## Table of Debye temperature, Young's modulus, Poisson's ratio and density for crystals of space group P2/m

The table below collects the Debye temperature, Young's modulus, Poisson's ratio and density for 9 crystals of space group P2/m. Every value comes from a PET-OMat-S calculation carried out in UPET.

```
crystal,elastic Debye temperature (K),Young's modulus (GPa),Poisson's ratio,density (g/cm³)
CrMo3N4,759.2,506.7,0.241,8.5
VWCN,607.9,438.9,0.283,11.3
HfNb2N3,463.4,258.2,0.339,10.0
TiTaAl4,463.2,181.2,0.247,5.8
Al5Co2NiIr2,445.2,230.8,0.295,9.2
Co2Cu,422.3,189.6,0.321,9.0
ZnCo3F8,408.4,94.8,0.337,4.5
MnFe2Pd3,362.2,170.1,0.287,9.5
Sc4FeCo3Rh4,358.9,140.8,0.321,7.5
```

Looking at the Young's modulus and the Debye temperature side by side, the two tend to increase together: a higher Young's modulus mostly comes with a higher Debye temperature. Set against TiTaAl4, Al5Co2NiIr2 breaks the pattern: with 230.8 GPa its Young's modulus is higher than the 181.2 GPa of TiTaAl4, but with 445.2 K its Debye temperature is lower than the 463.2 K of TiTaAl4. Of all entries, CrMo3N4 has the highest Young's modulus, at 506.7 GPa, while ZnCo3F8 has the lowest Young's modulus, at 94.8 GPa.